**Table of formation energy and mean nearest-neighbour distance for crystals of space group P1**

The table lists the formation energy and mean nearest-neighbour distance of 15 crystals of space group P1, calculated with PBEsol in VASP 6.6.1.

<table>
<tr><th>crystal</th><th>formation energy (eV/atom)</th><th>mean nearest-neighbour distance (Å)</th></tr>
<tr><td>GeSn3Se3S5</td><td>−0.338</td><td>2.53</td></tr>
<tr><td>MnReSb8</td><td>0.145</td><td>2.60</td></tr>
<tr><td>Cs4H4Se3SO16</td><td>−1.323</td><td>1.62</td></tr>
<tr><td>Zn4Cd8Te4Se3S5</td><td>−0.520</td><td>2.50</td></tr>
<tr><td>Mg6Zn4CdHgO12</td><td>−1.945</td><td>1.99</td></tr>
<tr><td>Zr3Hf3O2</td><td>−1.481</td><td>2.23</td></tr>
<tr><td>MgZn5Hg2Te4S4</td><td>−0.484</td><td>2.45</td></tr>
<tr><td>HfSiCO6</td><td>−2.452</td><td>1.52</td></tr>
<tr><td>Zn2CdHg7Te10</td><td>−0.211</td><td>2.74</td></tr>
<tr><td>Hg2GeSnAs3P</td><td>0.021</td><td>2.46</td></tr>
<tr><td>AlBP2</td><td>−0.239</td><td>2.08</td></tr>
<tr><td>Te2Se7</td><td>−0.008</td><td>2.51</td></tr>
<tr><td>ZnCu2SnTeSe2S</td><td>−0.339</td><td>2.36</td></tr>
<tr><td>Mg2InCuSe4</td><td>−0.768</td><td>2.48</td></tr>
<tr><td>Pd4TeSe3S4</td><td>−0.288</td><td>2.31</td></tr>
</table>

Of all entries, Zn2CdHg7Te10 has the largest mean nearest-neighbour distance, at 2.74 Å, and HfSiCO6 the smallest, at 1.52 Å. On the whole, sorting by mean nearest-neighbour distance also sorts by formation energy, with some departures. Mg2InCuSe4 goes against this: its mean nearest-neighbour distance is larger than that of AlBP2 (2.48 Å against 2.08 Å), yet its formation energy is lower (−0.768 eV/atom against −0.239 eV/atom). GeSn3Se3S5 and Hg2GeSnAs3P also break the trend. GeSn3Se3S5 has the larger mean nearest-neighbour distance, 2.53 Å against 2.46 Å, yet its formation energy is lower than that of Hg2GeSnAs3P, −0.338 eV/atom against 0.021 eV/atom.